# A table of distance to the site's neighbours and maximum gap near the Fermi level for point defects in crystals that contain selenium

Each row is one of 17 point defects in crystals that contain selenium, and the columns give its distance to the site's neighbours and maximum gap near the Fermi level as calculated with GFN1-xTB using tblite.

```
crystal     crystal structure                                                             defect  mean distance to neighbours (Å)  max. gap near the Fermi level (eV)
Ti4TeSe3S4                  –                                  Cl-doped, sheet, cell of 36 atoms                            2.637                                 0.2
PtSeS                       –                                  Cl-doped, sheet, cell of 36 atoms                            2.639                                 0.9
Mo4Se5S3                   Pm                                                             20% As                            2.618                                 0.3
ZrSeS                       –                                   P-doped, sheet, cell of 36 atoms                            2.571                                 0.6
WSe2                 P6_3/mmc                 12.5% Ta, +0.8% biaxial strain in the (0001) plane                            2.542                                 1.2
TiSeS                       –                                  Bi-doped, sheet, cell of 36 atoms                            3.058                                 0.5
WMo3Se8                  Pmm2                                         Ta-doped, cell of 24 atoms                            2.553                                 1.0
WMoSe2S2                 P3m1                                          N-doped, cell of 24 atoms                            1.995                                 0.2
WMoSeS3                  P3m1                                         Cr-doped, cell of 24 atoms                            2.376                                 0.6
MoSeS                     R3m                                                             25% Cl                            2.910                                 0.2
W3Se2S4                  P3m1                                         Cl-doped, cell of 36 atoms                            2.596                                 1.2
W2Se3S                 Pmn2_1                                                           8.33% Sb                            2.764                                 0.6
PtSe2                       –                                  Hf-doped, sheet, cell of 36 atoms                            2.640                                 0.9
W3MoSe4S4                P3m1                                         As-doped, cell of 36 atoms                            2.545                                 0.3
WMoSe3S                Pmn2_1                                                            16.7% P                            2.494                                 0.3
MoSe2                P6_3/mmc  W-doped, −3% biaxial strain in the (0001) plane, cell of 24 atoms                            2.509                                 0.9
WMoSe4                  P-6m2                                          P-doped, cell of 24 atoms                            2.445                                 0.5
```

Knowing the maximum gap near the Fermi level of a crystal here tells you little about its distance to the site's neighbours. Averaged over the 9 crystals that contain tungsten, the distance to the site's neighbours is 2.479 Å. The remaining crystals average 2.698 Å. The largest distance to the site's neighbours in the table belongs to Bi-doped TiSeS (3.058 Å), the smallest to N-doped WMoSe2S2 (1.995 Å).